### Crystals that contain carbon: calculated effective hole mass and minimum direct gap

We calculated the effective hole mass and minimum direct gap of 6 crystals that contain carbon at the BLYP level with VASP 6.6.1. The values are listed in the table below.

\begin{tabular}{lrr}
\hline
crystal & hole mass (mₑ) & minimum direct gap (eV) \\
\hline
TiSiC2 (R3m) & 1.5 & 1.4 \\
LiGaC (half-Heusler) & 0.2 & 1.4 \\
TiSiC2 (P-4m2) & 1.3 & 0.5 \\
MgCN2 (R-3m) & 1.3 & 4.7 \\
GeSiC2 (R3m) & 0.4 & 3.0 \\
ZrSiC2 (R3m) & 0.8 & 1.1 \\
\hline
\end{tabular}

We find no consistent trend linking the minimum direct gap to the effective hole mass among the entries listed. MgCN2 shows the largest minimum direct gap of all entries, 4.7 eV. At the other end of the range lies TiSiC2 (P-4m2), with 0.5 eV.